The following table reports calculated band gap, lattice parameter a and density for 13 crystals of space group I-42m, obtained with r2SCAN+D4 in the unnamed plane-wave code. The mean atomic mass is included for reference and is fixed by the formula, independent of the calculations.

\begin{tabular}{lrrrr}
\hline
crystal & band gap (eV) & a (Å) & mean atomic mass (u) & density (g/cm³) \\
\hline
In4CN2O & 0.00 & 4.99 & 64.41 & 6.7 \\
KAg2AsO4 & 0.63 & 5.92 & 49.22 & 5.4 \\
Zn2AlAgO4 & 0.78 & 4.81 & 41.20 & 5.7 \\
ZnCd3Se4 & 1.26 & 6.43 & 89.81 & 6.1 \\
Zn2GaAgSe4 & 1.32 & 5.80 & 78.03 & 5.5 \\
Zn2AlCuTe4 & 1.71 & 6.05 & 91.46 & 5.5 \\
Ga4CN2O & 2.04 & 4.51 & 41.86 & 6.0 \\
Mg2InAgS4 & 2.25 & 5.78 & 49.94 & 3.6 \\
Zn2AlAgS4 & 2.47 & 5.52 & 49.23 & 4.1 \\
Al4CN2O & 2.48 & 4.38 & 20.49 & 3.2 \\
Be2GaCuS4 & 2.49 & 5.06 & 34.94 & 3.6 \\
KMg2InS4 & 2.97 & 6.56 & 41.35 & 2.8 \\
LiMg2InS4 & 3.32 & 5.67 & 37.33 & 2.8 \\
\hline
\end{tabular}

For the majority of entries, a crystal whose density is higher than that of another has a smaller band gap. For Ga4CN2O and KAg2AsO4 the trend is reversed: Ga4CN2O has the higher density of the two (6.0 g/cm³ against 5.4 g/cm³), while its band gap is larger (2.04 eV against 0.63 eV).

Separating the 5 crystals that contain sulfur from the rest gives mean values of the band gap of 2.70 eV and 1.28 eV, respectively. With a band gap of 3.32 eV, LiMg2InS4 stands at the upper end of the range, while In4CN2O, at 0.00 eV, marks the lower end.